Results for films with (100) faces that contain oxygen: mean nearest-neighbour distance and surface energy

Each row is one of 14 films with (100) faces that contain oxygen. The columns hold the mean nearest-neighbour distance and surface energy. We calculated them in MACE 0.3.16 with MACE-MPA-0.

| crystal | crystal structure | film | mean nearest-neighbour distance (Å) | surface energy (J/m²) |
|---|---|---|---|---|
| MgO(100) | P4_2/mnm | 11.1 Å | 1.93 | 0.96 |
| HfTiO4(100) | Pmma | 7.8 Å | 1.93 | 0.69 |
| VGeO4(100) | Cmmm | 12.7 Å | 1.86 | 0.67 |
| Ca4SbPO(100) | I4mm | 6.8 Å | 2.55 | 0.77 |
| NbVO4(100) | P-42_1m | 9.4 Å | 1.93 | 0.92 |
| CO2(100) | P4_12_12 | 6.1 Å | 1.30 | -0.64 |
| PbO2(100) | Pbcn | 7.6 Å | 2.14 | 0.84 |
| ZrHfO4(100) | Cmmm | 6.8 Å | 2.01 | 0.66 |
| Ag2PdO2(100) | Immm | 9.2 Å | 2.13 | 1.08 |
| MgZnO2(100) | Ama2 | 8.2 Å | 1.94 | 1.31 |
| IrO2(100) | P4_2/mnm | 6.8 Å | 1.97 | 1.70 |
| LaBiTeO2(100) | I4mm | 6.1 Å | 2.47 | 0.79 |
| AlPO4(100) | I-4 | 7.6 Å | 1.57 | 1.12 |
| HfGeO4(100) | Cmmm | 6.5 Å | 1.90 | 0.51 |

Sort the crystals by the surface energy, and the mean nearest-neighbour distance shows no clear pattern. Of all crystals here, IrO2(100) has the highest surface energy: 1.70 J/m². CO2(100) has the lowest surface energy: -0.64 J/m².